The change in volume per atom and distance to the site's neighbours shown here for 14 point defects in crystals that contain indium were obtained by calculation, with r2SCAN as the method and the unnamed code as the program.

| crystal | crystal structure | defect | change in volume (%) | mean distance to neighbours (Å) |
|---|---|---|---|---|
| Li2In2SeS3 | C2 | 25% Sn | 1.655 | 2.6178 |
| Y2Sc2In3N7 | Imm2 | 14.3% C | 1.648 | 2.3704 |
| GaInP2 | P-4m2 | Pb-doped, cell of 32 atoms | 1.501 | 2.6804 |
| Al2GaInN4 | Cm | Ge-doped, cell of 32 atoms | 1.450 | 1.9111 |
| In2O3 | R-3c | 25% Au | 1.076 | 2.2264 |
| In3Pd2 | P-3m1 | Pb-doped, cell of 30 atoms | 0.922 | 2.8160 |
| InCuTe2 | I-42d | 12.5% Bi | 0.699 | 2.7472 |
| AlGaIn2P4 | Cm | Ge-doped, −2% biaxial strain in the (001) plane, cell of 32 atoms | 0.626 | 2.3757 |
| InN | zinc blende | Hg-doped, cell of 32 atoms | 0.618 | 2.2868 |
| AlGa2In5Sb8 | Amm2 | Si-doped, cell of 32 atoms | 0.375 | 2.6607 |
| GaIn3Sb2As2 | Pm | 25% Sn | −0.312 | 2.8885 |
| Ga3InN4 | P6_3mc | Al-doped, cell of 32 atoms | −0.537 | 1.9096 |
| Ga6In2Sb3As5 | P3m1 | Se-doped, cell of 48 atoms | −0.578 | 2.6633 |
| Mg2InPN4 | Pmn2_1 | Ge-doped, cell of 64 atoms | −0.604 | 1.8918 |

We see no systematic link between the change in volume per atom and the distance to the site's neighbours among these crystals. No crystal in the table exceeds Li2In2SeS3 with 25% Sn in change in volume per atom, which reaches 1.655 % there, and none falls below Ge-doped Mg2InPN4, at −0.604 %.